Calculations with PBE in the unnamed code gave the maximum shift of a host atom and density of states near the Fermi level of 10 hafnium vacancies, which are collected in the table below.

```json
[
  {"crystal": "HfN", "crystal structure": "I4/mmm", "defect": "Hf vacancy, +0.75% biaxial strain in the (001) plane, cell of 31 atoms", "max. shift of a host atom (Å)": 0.07, "DOS within 0.4 eV of the Fermi level (states/eV per atom)": 0.30},
  {"crystal": "Hf3NbC4", "crystal structure": "R-3m", "defect": "Hf vacancy (site 2 of 2), cell of 31 atoms", "max. shift of a host atom (Å)": 0.09, "DOS within 0.4 eV of the Fermi level (states/eV per atom)": 0.31},
  {"crystal": "HfTaC2", "crystal structure": "R-3m", "defect": "Hf vacancy, cell of 27 atoms", "max. shift of a host atom (Å)": 0.09, "DOS within 0.4 eV of the Fermi level (states/eV per atom)": 0.21},
  {"crystal": "HfTi3CN3", "crystal structure": "R3m", "defect": "Hf vacancy, cell of 31 atoms", "max. shift of a host atom (Å)": 0.10, "DOS within 0.4 eV of the Fermi level (states/eV per atom)": 0.33},
  {"crystal": "Zr3Hf2N5", "crystal structure": "R-3m", "defect": "Hf vacancy, cell of 29 atoms", "max. shift of a host atom (Å)": 0.10, "DOS within 0.4 eV of the Fermi level (states/eV per atom)": 0.27},
  {"crystal": "ScHf3Al12", "crystal structure": "P4mm", "defect": "Hf vacancy (site 2 of 3), cell of 31 atoms", "max. shift of a host atom (Å)": 0.16, "DOS within 0.4 eV of the Fermi level (states/eV per atom)": 0.33},
  {"crystal": "Hf6NiSb2", "crystal structure": "P-62m", "defect": "Hf vacancy (14-fold site), cell of 26 atoms", "max. shift of a host atom (Å)": 0.16, "DOS within 0.4 eV of the Fermi level (states/eV per atom)": 0.74},
  {"crystal": "Hf2CN", "crystal structure": "C2/m", "defect": "Hf vacancy (site 1 of 3), cell of 23 atoms", "max. shift of a host atom (Å)": 0.17, "DOS within 0.4 eV of the Fermi level (states/eV per atom)": 0.30},
  {"crystal": "HfNbCN", "crystal structure": "R3m", "defect": "Hf vacancy, cell of 27 atoms", "max. shift of a host atom (Å)": 0.17, "DOS within 0.4 eV of the Fermi level (states/eV per atom)": 0.27},
  {"crystal": "ZrHfTiN3", "crystal structure": "Imm2", "defect": "Hf vacancy, cell of 29 atoms", "max. shift of a host atom (Å)": 0.18, "DOS within 0.4 eV of the Fermi level (states/eV per atom)": 0.29}
]
```

Of the crystals in the table, the Hf vacancy in ZrHfTiN3 had the largest maximum shift of a host atom, at 0.18 Å, and the Hf vacancy in HfN the smallest, at 0.07 Å. The density of states near the Fermi level and the maximum shift of a host atom did not appear to be related in any clear way for these crystals.